### Computed volume per atom and density for a set of crystals of two elements

For 9 crystals of two elements, the table gives the volume per atom and density as calculated with CHGNet 0.3.0. The calculations were run in the chgnet package. Unlike the other columns, the mean atomic mass needs no calculation, since it is fixed by the formula alone.

```
crystal,structure,volume per atom (Å³),mean atomic mass (u),density (g/cm³)
GaSn2,fluorite,27.49,102.38,6.184
Rh3Mo,P6_3/mmc,14.47,101.17,11.610
TiFe,CsCl type,12.91,51.86,6.671
Ta2O5,C2/c,12.48,63.13,8.398
Sc2O3,C2/m,12.35,27.58,3.708
ZrO2,Pca2_1,11.79,41.07,5.783
SiC,R3m,10.50,20.05,3.171
MnO2,P4_2nm,9.78,28.98,4.920
TaBe12,I4/mmm,8.65,22.24,4.270
```

The volume per atom mostly follows the mean atomic mass, so that a higher mean atomic mass tends to come with a larger volume per atom. One exception is Ta2O5 compared with TiFe: its mean atomic mass is higher, 63.13 u against 51.86 u, but its volume per atom of 12.48 Å³ is smaller than the 12.91 Å³ of TiFe. Although GaSn2 and Rh3Mo are close in mean atomic mass (102.38 u and 101.17 u), their volume per atom is clearly not the same, at 27.49 Å³ for GaSn2 and 14.47 Å³ for Rh3Mo. The largest volume per atom in the table belongs to GaSn2 (27.49 Å³), and the smallest to TaBe12 (8.65 Å³).